Crystals that contain phosphorus: calculated volume per atom and density

The entries of the following table give the volume per atom and density of 8 crystals that contain phosphorus, as computed with MACE-MPA-0+D3(BJ) in MACE. The mean atomic mass given in the table is not a calculated result but follows directly from the chemical formula.

| crystal | structure | volume per atom (Å³) | mean atomic mass (u) | density (g/cm³) |
|---|---|---|---|---|
| GaIn4As4P | Imm2 | 26.94 | 86.0 | 5.299 |
| AlIn3SbP3 | Cm | 26.15 | 73.3 | 4.652 |
| Ga2InP3 | P3m1 | 22.20 | 57.9 | 4.329 |
| AgP2 | P2_1/c | 17.91 | 56.6 | 5.248 |
| Al2InP3 | P3m1 | 21.93 | 43.6 | 3.302 |
| Al2PN | P-6m2 | 15.68 | 24.7 | 2.619 |
| GaB3PN3 | Pmm2 | 12.03 | 21.9 | 3.023 |
| CuPH2O2 | C2/m | 11.65 | 21.4 | 3.052 |

The mean atomic mass and the volume per atom broadly rise together. Where the mean atomic mass is higher, the volume per atom is usually larger too. Comparing AgP2 with Al2InP3 shows a departure from the tendency: AgP2 has the higher mean atomic mass (56.6 u versus 43.6 u) but the smaller volume per atom (17.91 Å³ versus 21.93 Å³). Of the crystals listed, GaIn4As4P has the largest volume per atom (26.94 Å³), while the smallest volume per atom belongs to CuPH2O2 (11.65 Å³).